### Computed refractive index at 589 nm with excitons and energy of the first bright exciton of crystals that contain oxygen

The table summarizes the refractive index at 589 nm with excitons and energy of the first bright exciton computed for 7 crystals that contain oxygen, using the G0W0+BSE method as implemented in VASP 6.6.1. All calculations were carried out on structures previously relaxed with HSE06+D3.

<table>
<tr><th>crystal</th><th>structure</th><th>refractive index at 589 nm, with excitons</th><th>first bright exciton (eV)</th></tr>
<tr><td>SO2</td><td>Aea2</td><td>1.516</td><td>3.528</td></tr>
<tr><td>RuC3Br2O3</td><td>C2/m</td><td>1.829</td><td>3.768</td></tr>
<tr><td>FeC5O5</td><td>C2/c</td><td>1.713</td><td>3.781</td></tr>
<tr><td>TeCO</td><td>R3m</td><td>1.734</td><td>5.451</td></tr>
<tr><td>SeCO</td><td>R3m</td><td>1.615</td><td>6.606</td></tr>
<tr><td>H4CN2O</td><td>Pnma</td><td>1.605</td><td>6.645</td></tr>
<tr><td>H4CN2O</td><td>P-42_1m</td><td>1.602</td><td>7.012</td></tr>
</table>

The energies of the first bright exciton range from 3.528 eV for SO2 to 7.012 eV for H4CN2O (P-42_1m). Within this table, the refractive index at 589 nm with excitons shows no systematic dependence on the energy of the first bright exciton.